Calculated density of states near the Fermi level and Fermi velocity of crystals of space group Cmmm

We calculated the density of states near the Fermi level and Fermi velocity of 11 crystals of space group Cmmm with LDA, using GPAW 26.7.0, and the results are listed below. The geometries come from an earlier relaxation with r2SCAN. The mean atomic mass in the table is not a calculated result. It follows directly from the formula.

```
crystal  DOS within 0.2 eV of the Fermi level (states/eV per atom)  mean Fermi velocity (×10⁵ m/s)  mean atomic mass (u)
TiSi                                                         0.579                             4.4                    38
NbMo                                                         0.633                             7.5                    94
Ba3Ni                                                        0.811                             3.0                   118
Ba3Co                                                        1.110                             2.3                   118
Ba3Cu                                                        1.321                             2.2                   119
CuIr                                                         1.075                             3.8                   128
TaNb                                                         1.460                             5.2                   137
NbW                                                          0.638                             7.4                   138
NbRe                                                         0.594                             7.0                   140
VW3                                                          0.491                             6.2                   151
AgAu3                                                        0.291                            12.2                   175
```

Among these crystals, TaNb has the highest density of states near the Fermi level (1.460 states/eV per atom) and AgAu3 the lowest (0.291 states/eV per atom). Crystals with a higher Fermi velocity tend to have a lower density of states near the Fermi level, though not in every case. Compare NbMo with VW3: NbMo has a higher Fermi velocity (7.5 ×10⁵ m/s versus 6.2 ×10⁵ m/s), and still its density of states near the Fermi level of 0.633 states/eV per atom is higher than the 0.491 states/eV per atom of VW3. We see the same kind of exception with TaNb and Ba3Ni. With 5.2 ×10⁵ m/s, TaNb has a higher Fermi velocity than Ba3Ni at 3.0 ×10⁵ m/s, but TaNb has a density of states near the Fermi level of 1.460 states/eV per atom, which is higher than the 0.811 states/eV per atom found for Ba3Ni. The mean density of states near the Fermi level is 1.081 states/eV per atom for the 3 crystals that contain barium and 0.720 states/eV per atom for all others.